# Table of maximum shift of a host atom and outward shift of the neighbours for point defects in crystals that contain selenium

Listed below are the maximum shift of a host atom and outward shift of the neighbours of 14 point defects in crystals that contain selenium, each computed at the PBE+D3(BJ) level with VASP 6.6.1.

| crystal | crystal structure | defect | max. shift of a host atom (Å) | mean outward shift of neighbours (Å) |
|---|---|---|---|---|
| Ga4In4Se5S3 | Pm | In vacancy (next to 1 Ga and 3 Se), cell of 31 atoms | 1.430 | −0.378 |
| SnSeS | P2_1/m | Se vacancy, cell of 23 atoms | 0.474 | 0.090 |
| ZrSnSe4 | P2/m | Se vacancy (next to 1 Sn and 2 Zr), cell of 23 atoms | 0.389 | 0.367 |
| ZrHf3Se8 | P-3m1 | Hf vacancy (site 1 of 2), cell of 35 atoms | 0.136 | −0.130 |
| HfSnSe2S2 | Pm | Se-on-Sn antisite, cell of 24 atoms | 0.124 | −0.019 |
| Hf2TeSe2S | P3m1 | Te-on-S antisite, +1.2% biaxial strain in the (0001) plane, cell of 24 atoms | 0.107 | 0.093 |
| TaMoSe2S2 | P3m1 | S vacancy (next to 3 Ta), −1.5% biaxial strain in the (0001) plane, cell of 23 atoms | 0.100 | −0.080 |
| Ga3InSe3S | P3m1 | In-on-Se antisite (site 3 of 3), cell of 32 atoms | 0.098 | −0.098 |
| Zr3HfSe6S2 | Pm | Se vacancy (site 1 of 6), cell of 23 atoms | 0.095 | 0.046 |
| WMoSe3S | P3m1 | Se vacancy (site 3 of 3), cell of 23 atoms | 0.079 | −0.065 |
| HfSeS | P3m1 | S vacancy (site 2 of 3), cell of 35 atoms | 0.063 | 0.063 |
| MoSeS | P-6m2 | Mo vacancy (next to 6 S), +0.8% biaxial strain in the (0001) plane, cell of 23 atoms | 0.056 | 0.034 |
| TaMoSe3S | P3m1 | S-on-Se antisite (site 1 of 3), cell of 24 atoms | 0.029 | −0.029 |
| Zr2Hf2Se7S | Pm | Zr-on-Hf antisite (next to 1 S and 5 Se), cell of 24 atoms | 0.025 | 0.019 |

A comparison of the maximum shift of a host atom with the outward shift of the neighbours revealed no systematic connection for these crystals.